Calculated density of states near the Fermi level and work function for films with (111) faces

For 7 films with (111) faces, the density of states near the Fermi level and work function were calculated with PBE using PySCF, and the results are collected in the table below.

| crystal | crystal structure | film | DOS within 0.2 eV of the Fermi level (states/eV per atom) | work function (eV) |
|---|---|---|---|---|
| Ru(111) | fcc | 4.4 Å | 1.33 | 5.032 |
| La3Sn(111) | Cu3Au type | 5.8 Å | 0.94 | 3.035 |
| W(111) | bcc | 5.5 Å | 0.78 | 4.125 |
| TiH2(111) | – | 8 Å, H at the surface | 0.75 | 4.267 |
| Ti3H4I2(111) | – | 8 Å, I at the surface | 0.47 | 2.865 |
| Cu(111) | fcc | 4.2 Å | 0.34 | 4.716 |
| Ag(111) | fcc | 21.5 Å | 0.29 | 4.442 |

Of the crystals in the table, Ru(111) has the largest work function (5.032 eV) and Ti3H4I2(111) the smallest work function (2.865 eV). In this table there is no clear relation between the work function and the density of states near the Fermi level.